Listed below are 11 crystals of space group P2 together with their formation energy, band gap and mean nearest-neighbour distance, each obtained from a PBEsol calculation in VASP 6.6.1.

| crystal | formation energy (eV/atom) | band gap (eV) | mean nearest-neighbour distance (Å) |
|---|---|---|---|
| NiCu2Ag | 0.1345 | 0.000 | 2.5804 |
| TiNbVSi6 | -0.6343 | 0.000 | 2.5140 |
| NiAuSn6Bi2 | -0.1032 | 0.000 | 2.7443 |
| HfSiGeSnS8 | -0.5713 | 0.000 | 2.2657 |
| Hf3SnSe8 | -0.9350 | 0.000 | 2.6075 |
| Hf3SnS8 | -1.1866 | 0.166 | 2.4935 |
| Zn6AsP2Br3 | -0.3744 | 0.410 | 2.3643 |
| SiGeSnPbO8 | -1.6910 | 0.878 | 1.8843 |
| AlGaHgS4 | -0.7086 | 1.865 | 2.3102 |
| ZnCdMo2O8 | -1.8298 | 2.252 | 1.8704 |
| Hf3SnO8 | -3.1654 | 3.725 | 2.0299 |

Crystals with a larger band gap tend, on the whole, to have a lower formation energy. An exception is Zn6AsP2Br3 compared with Hf3SnSe8: although the band gap of Zn6AsP2Br3 is larger (0.410 eV against 0.000 eV), its formation energy is higher (-0.3744 eV/atom against -0.9350 eV/atom). The highest formation energy in the table belongs to NiCu2Ag (0.1345 eV/atom). The lowest formation energy belongs to Hf3SnO8 (-3.1654 eV/atom).

It should be borne in mind that some of these crystals exist only on paper, as calculations such as these cannot establish whether each can be made.